## Results for crystals that contain arsenic: effective hole mass and Debye temperature

For 8 crystals that contain arsenic, the effective hole mass and Debye temperature were calculated with PBE, using VASP, and are collected in the following table.

```
crystal	hole mass (mₑ)	elastic Debye temperature (K)
Al3As2P (Imm2)	0.3	424.2
Al2SbAs (Pmc2_1)	0.2	320.1
Al2In4As3P3 (P3m1)	0.1	298.5
Al5AsP4 (I-4)	0.3	500.1
Al2In2SbAsP2 (Pmm2)	0.1	304.0
AlGaInAsP2 (Pmm2)	0.2	356.4
AlAs (wurtzite)	0.3	378.3
Sr2Li2AsP (Pmm2)	0.5	326.6
```

- A tendency can be seen for the Debye temperature to be higher where the effective hole mass is larger.
- An exception is seen with Sr2Li2AsP and Al3As2P: Sr2Li2AsP has the larger effective hole mass (0.5 mₑ against 0.3 mₑ), yet its Debye temperature (326.6 K) is lower than that of Al3As2P (424.2 K).
- The 3 crystals that contain indium have a mean Debye temperature of 319.6 K, and the others one of 389.9 K.